A comparison of volume per atom and minimum optical phonon frequency in crystals that contain nickel

The table below lists the volume per atom and minimum optical phonon frequency of 16 crystals that contain nickel, calculated with MEAM in LAMMPS.

| crystal | structure | volume per atom (Å³) | min. optical phonon at Γ (cm⁻¹) |
|---|---|---|---|
| Ni5Pd2 | C2/m | 12.225 | 127.20 |
| TiAl2Ni3 | P-3m1 | 12.209 | 157.25 |
| Ni3Pd | P2_1/m | 12.049 | 139.21 |
| Ni5Pd | P2/m | 11.726 | 117.57 |
| Fe4Ni | I4/mmm | 11.695 | 165.15 |
| Mn3Fe2Ni5 | P4/mmm | 11.685 | 81.51 |
| NiCu4 | C2/m | 11.614 | 128.67 |
| Fe3Ni2 | Immm | 11.592 | -48.62 |
| Fe2CoNi | Imm2 | 11.434 | 139.43 |
| MnCoNi2 | R3m | 11.311 | 57.97 |
| FeCoNi2 | R3m | 11.306 | 94.26 |
| MnFeCo3Ni3 | P-4m2 | 11.257 | 141.07 |
| MnCoNi6 | R-3m | 11.180 | 86.63 |
| MnCoNi6 | Pmm2 | 11.171 | 150.70 |
| FeCo4Ni3 | P-4m2 | 11.163 | 146.15 |
| CoNi5 | C2/m | 10.966 | 168.32 |

With a minimum optical phonon frequency of 168.32 cm⁻¹, CoNi5 stands at the top of the set. Fe3Ni2 stands at the bottom, with -48.62 cm⁻¹. No consistent tendency in the minimum optical phonon frequency can be read from the volume per atom for this set of crystals. Although NiCu4 and Fe3Ni2 are close in volume per atom, at 11.614 Å³ and 11.592 Å³, their minimum optical phonon frequency differs markedly, being 128.67 cm⁻¹ and -48.62 cm⁻¹ respectively.

In the table of phonon frequencies, negative values denote imaginary frequencies, which indicate that the structure is not stable in this form.